What we had here were 12 crystals of space group R3m that contain phosphorus, and for each of them we calculated the effective electron mass, Poisson's ratio and Young's modulus with PBEsol, using VASP 6.6.1.

| crystal | electron mass (mₑ) | Poisson's ratio | Young's modulus (GPa) |
|---|---|---|---|
| Rb3KZnP2 | 0.26 | 0.295 | 20.42 |
| RbK3ZnP2 | 0.27 | 0.303 | 21.11 |
| Al3In2As3P2 | 0.09 | 0.281 | 91.10 |
| GaInP2 | 0.08 | 0.269 | 101.46 |
| ZnAlPS | 0.20 | 0.287 | 103.70 |
| Al2AsP | 0.31 | 0.273 | 108.16 |
| Al3GaInP5 | 0.35 | 0.273 | 110.87 |
| Al4AsP3 | 0.32 | 0.274 | 112.44 |
| AlGa3InP5 | 0.16 | 0.262 | 114.82 |
| AlGa3P4 | 0.33 | 0.250 | 128.28 |
| B5As2P3 | 0.30 | 0.144 | 336.18 |
| B12SbP | 0.34 | 0.166 | 368.77 |

Crystals whose Young's modulus was higher usually had a Poisson's ratio that was lower, with some exceptions. Al4AsP3 and GaInP2 were among the cases that broke the trend. With 112.44 GPa, Al4AsP3 had a Young's modulus that was higher than the 101.46 GPa of GaInP2, and still its Poisson's ratio of 0.274 was higher than the 0.269 of GaInP2. For Young's modulus, the range ran from 20.42 GPa for Rb3KZnP2 up to 368.77 GPa for B12SbP.